### Crystals that contain phosphorus, calculated formation energy and mean nearest-neighbour distance

The formation energy and mean nearest-neighbour distance of 9 crystals that contain phosphorus were calculated with PET-OMat-S in UPET 0.3.1 and are listed below.

| crystal | structure | formation energy (eV/atom) | mean nearest-neighbour distance (Å) |
|---|---|---|---|
| Cu3AgP4Se4 | Pm | −0.11 | 2.27 |
| AlGaBiP | P3m1 | −0.13 | 2.49 |
| Mo3P2 | P4/mbm | −0.28 | 2.50 |
| Ga3InP4 | Amm2 | −0.35 | 2.41 |
| CsMn2P2 | I4/mmm | −0.50 | 2.55 |
| CoP | Pnma | −0.60 | 2.21 |
| VFeP | half-Heusler | −0.70 | 2.31 |
| VMnP | P4/nmm | −0.71 | 2.37 |
| BaMg2AsP | P3m1 | −0.94 | 2.79 |

Of all entries, BaMg2AsP has the largest mean nearest-neighbour distance and CoP the smallest: 2.79 Å and 2.21 Å. Formation energy and mean nearest-neighbour distance appear unrelated in these data.